# Formation energy and minimum direct gap of crystals of two elements

We calculate the formation energy and minimum direct gap of 11 crystals of two elements with AM05, using VASP 6.6.1, and collect the results below.

```
crystal  structure  formation energy (eV/atom)  minimum direct gap (eV)
Mg3As2       P-3m1                      -0.569                     0.90
CdP2        Pna2_1                      -0.128                     1.73
CdSb2       Pna2_1                       0.014                     0.63
SiC       wurtzite                      -0.259                     3.87
RuAs2         Pnnm                      -0.418                     0.81
MgS      NiAs type                      -1.357                     3.54
SiGe          R-3m                       0.021                     0.46
SiGe3        P-3m1                       0.015                     0.26
Mg3Sb2       P-3m1                      -0.336                     1.06
GeTe           R3m                      -0.094                     0.56
SiGe2        P-6m2                       0.033                     0.19
```

Crystals with a larger minimum direct gap mostly have a lower formation energy. Compare CdP2 and RuAs2. The minimum direct gap of CdP2 is larger, 1.73 eV against 0.81 eV, yet its formation energy of -0.128 eV/atom is higher than the -0.418 eV/atom of RuAs2. At 0.033 eV/atom, the formation energy of SiGe2 is the highest in the set. MgS has the lowest, -1.357 eV/atom. The 3 crystals that contain magnesium have a mean formation energy of -0.754 eV/atom, the others -0.102 eV/atom.